This table holds calculated values of the transverse speed of sound, longitudinal speed of sound and elastic constant C11 for 12 crystals of space group R-3m that contain copper, obtained with EAM in LAMMPS.

```
crystal,transverse speed of sound (km/s),longitudinal speed of sound (km/s),C11 (GPa)
Co2Ni2Cu,2.83,5.4,289
Co2NiCu,2.76,5.3,280
Zr2FeCu3,2.78,5.3,259
CoNiCu2,2.76,5.1,260
NiCu4,2.49,5.0,240
Al2Co2Cu,2.50,4.8,139
Fe5Cu3,2.01,4.6,208
CoCu2Ag,1.93,4.3,177
Cu6Pt,1.93,4.1,210
CuAg,1.90,4.1,175
Cu4Pt,1.83,4.0,211
Al2Cu5Pt,1.68,3.8,174
```

Crystals with a higher longitudinal speed of sound tend to have a higher elastic constant C11 as well, though the relation is not strict. Al2Co2Cu and Cu4Pt go against this tendency: Al2Co2Cu has the higher longitudinal speed of sound (4.8 km/s against 4.0 km/s), yet its elastic constant C11 is lower (139 GPa against 211 GPa). For the crystals that contain nickel, 4 in number, the mean elastic constant C11 is 267 GPa, while the remaining crystals average 194 GPa. The elastic constant C11 is highest for Co2Ni2Cu, at 289 GPa, and lowest for Al2Co2Cu, at 139 GPa.